### Density, formation energy and minimum optical phonon frequency of crystals that contain tellurium

The table below lists the density, formation energy and minimum optical phonon frequency of 11 crystals that contain tellurium, all calculated with MACE-MPA-0 in MACE 0.3.16.

```
crystal      structure  density (g/cm³)  formation energy (eV/atom)  min. optical phonon at Γ (cm⁻¹)
GeTe4C              Cc              5.0                        0.45                            13.85
NbAlTe2          P-3m1              6.4                       −0.12                            89.05
Ge3Sn2Te4Se        R3m              5.9                       −0.21                            29.21
Ge2Pb2Te3Se       Pmmm              7.0                       −0.24                          −132.10
Zn4CdTe4Se        R-3m              6.7                       −0.25                           −44.92
In2TeSe           Fmmm              5.7                       −0.38                           −29.11
ZnPbTeSe          P3m1              5.9                       −0.40                            19.89
Cd4TeSeS2        I-4m2              6.3                       −0.42                           −35.58
K2TeI6           Fm-3m              3.8                       −0.90                           −37.97
Li8Te3O          Pm-3m              3.3                       −1.10                          −149.94
ZrTeH2O6           R-3              5.5                       −1.60                         −1358.23
```

The minimum optical phonon frequency is highest for NbAlTe2, at 89.05 cm⁻¹, and lowest for ZrTeH2O6, at −1358.23 cm⁻¹. As a rule of thumb, a higher formation energy goes with a higher minimum optical phonon frequency in this table, with some exceptions. Ge2Pb2Te3Se and ZnPbTeSe go against this. Although Ge2Pb2Te3Se has the higher formation energy of the two (−0.24 eV/atom and −0.40 eV/atom), its minimum optical phonon frequency of −132.10 cm⁻¹ is lower than the 19.89 cm⁻¹ of ZnPbTeSe. A negative phonon frequency in a table like this one is the usual way of writing an imaginary frequency. Such a frequency indicates that the structure is unstable in the form in which it was computed.